### Calculated basal-plane Drude plasma energy, Young's modulus and basal-plane product of resistivity and mean free path of crystals of space group P-6m2

The table below lists the basal-plane Drude plasma energy, Young's modulus and basal-plane product of resistivity and mean free path of 8 crystals of space group P-6m2, calculated with PBEsol in GPAW 26.7.0.

<table>
<tr><th>crystal</th><th>basal-plane Drude plasma energy (eV)</th><th>Young's modulus (GPa)</th><th>basal-plane product of resistivity and mean free path (×10⁻¹⁶ Ω m²)</th></tr>
<tr><td>TaW2C3</td><td>4.73</td><td>589</td><td>10.6</td></tr>
<tr><td>TaNbC2</td><td>5.61</td><td>330</td><td>10.9</td></tr>
<tr><td>VRuGe</td><td>4.65</td><td>192</td><td>11.4</td></tr>
<tr><td>RuMoGe</td><td>4.99</td><td>268</td><td>12.6</td></tr>
<tr><td>TaRuGe</td><td>5.05</td><td>250</td><td>13.8</td></tr>
<tr><td>NbRuGe</td><td>4.80</td><td>246</td><td>14.6</td></tr>
<tr><td>LaAlGa</td><td>4.05</td><td>120</td><td>15.6</td></tr>
<tr><td>W2MoC3</td><td>3.75</td><td>679</td><td>19.4</td></tr>
</table>

Among these crystals, the highest Young's modulus belongs to W2MoC3, at 679 GPa, and the lowest to LaAlGa, at 120 GPa. No clear connection between Young's modulus and basal-plane product of resistivity and mean free path appears in these data.

The Young's modulus rises steadily along VRuGe 192 GPa, NbRuGe 246 GPa, TaRuGe 250 GPa, where a single element is replaced by the next one down its group. The 3 crystals that contain carbon have a mean Young's modulus of 533 GPa, while the others average 215 GPa.